Crystals of space group R3m, with calculated effective hole mass, effective electron mass, volume per atom and density

Listed below are 14 crystals of space group R3m with their effective hole mass, effective electron mass, volume per atom and density, as calculated with r2SCAN in VASP.

```
crystal          hole mass (mₑ)  electron mass (mₑ)  volume per atom (Å³)  density (g/cm³)
Ga2In3As3P2                0.12               0.042                25.086              5.1
NaGeI3                     0.22               0.271                45.474              3.5
Ga3In2P5                   0.25               0.154                22.389              4.4
AlGaIn2P4                  0.25               0.143                22.937              4.1
AlInP2                     0.30               0.361                22.971              3.7
Mg2Cd3Te5                  0.32               0.130                34.631              4.9
InAlN2                     0.42               0.163                12.922              5.5
ZnPbS2                     0.68               0.326                24.125              5.8
HfSnO3                     0.89               0.394                14.218              8.1
Cs3RbLi2In2I12             0.96               0.477                42.172              4.4
YVNi2Sn2                   1.10               0.730                18.895              7.2
Cs3RbLi2In2Br12            1.29               0.602                32.941              4.3
K4CdAsP                    2.16               0.272                37.254              2.4
RbClO3                     3.40               1.164                17.119              3.3
```

The crystals with the larger effective hole mass generally also had the larger effective electron mass. An exception was Mg2Cd3Te5: its effective hole mass of 0.32 mₑ was larger than the 0.22 mₑ of NaGeI3, yet its effective electron mass, 0.130 mₑ, was smaller than that of NaGeI3, 0.271 mₑ.